All values in the table are calculated results: the elastic constant C11, bulk modulus and density of 15 crystals that contain strontium, obtained with CHGNet 0.3.0 in the chgnet package.

| crystal | structure | C11 (GPa) | bulk modulus (GPa) | density (g/cm³) |
|---|---|---|---|---|
| Sr3BiAs | Pm-3m | 66 | 26.5 | 4.590 |
| Sr3BiP | Pm-3m | 61 | 27.8 | 4.359 |
| Sr3BiN | Pm-3m | 45 | 32.3 | 5.566 |
| Sr3PbO | Pm-3m | 77 | 51.0 | 5.679 |
| Sr3FeTeO7 | I4mm | 194 | 89.9 | 5.283 |
| SrCdO2 | P4/mmm | 195 | 90.7 | 5.951 |
| SrCuO2 | P4/mmm | 219 | 105.1 | 5.604 |
| SrCaAl2O6 | P4/mmm | 202 | 133.2 | 4.229 |
| Sr2ScVO6 | I4/m | 226 | 142.7 | 4.834 |
| SrZrO3 | cubic perovskite | 285 | 149.0 | 5.092 |
| SrRuO3 | cubic perovskite | 224 | 155.6 | 6.218 |
| Sr3HfSn2O9 | P4/mmm | 286 | 157.6 | 6.488 |
| SrSnO3 | cubic perovskite | 280 | 158.5 | 6.063 |
| SrNbO3 | cubic perovskite | 282 | 160.8 | 5.556 |
| SrTiFe2O6 | P4/mmm | 291 | 182.9 | 5.084 |

The highest bulk modulus we found belongs to SrTiFe2O6, at 182.9 GPa. The lowest belongs to Sr3BiAs, at 26.5 GPa. When we compare the elastic constant C11 with the bulk modulus, we see that a higher elastic constant C11 usually comes with a higher bulk modulus. One case that goes against this is Sr3BiAs compared with Sr3BiN. With an elastic constant C11 of 66 GPa against 45 GPa, Sr3BiAs has the higher elastic constant C11, but its bulk modulus of 26.5 GPa is lower than the 32.3 GPa of Sr3BiN. The same thing happens with SrZrO3 and SrSnO3. Even though SrZrO3 has the higher elastic constant C11, at 285 GPa versus 280 GPa, its bulk modulus is lower: 149.0 GPa for SrZrO3 and 158.5 GPa for SrSnO3.